Computed densities of states near the Fermi level across crystals of three elements

For 11 crystals of three elements, the densities of states near the Fermi level were calculated with PBE, using GPAW, and the results are collected in the table. The geometries come from a prior relaxation with LDA, a method other than the one used for the properties. The column of mean atomic mass comes from the formula, not from the calculations.

| crystal | structure | mean atomic mass (u) | DOS within 0.2 eV of the Fermi level (states/eV per atom) |
|---|---|---|---|
| TiNbCo6 | P4/mmm | 62 | 0.99 |
| Ti2Cu3Mo | P3m1 | 64 | 0.95 |
| TiGaNi | P-62m | 59 | 0.58 |
| NaMoS3 | cubic perovskite | 43 | 0.54 |
| Na2MgCd | P6_3/mmc | 46 | 0.51 |
| ZrTiN | Pmn2_1 | 51 | 0.50 |
| Ag2AuSb3 | Amm2 | 130 | 0.44 |
| ZrTa3Si4 | Pmm2 | 93 | 0.44 |
| NbVC | P2/m | 52 | 0.41 |
| Ta4Si3Ge | Cmmm | 110 | 0.41 |
| AlInO3 | cubic perovskite | 38 | 0.22 |

In these data the density of states near the Fermi level does not follow the mean atomic mass in any evident way. Averaged over the 4 crystals that contain titanium, the density of states near the Fermi level is 0.76 states/eV per atom, and over the remaining ones it is 0.42 states/eV per atom. Of all crystals in the table, TiNbCo6 has the highest density of states near the Fermi level, at 0.99 states/eV per atom, and AlInO3 the lowest, at 0.22 states/eV per atom.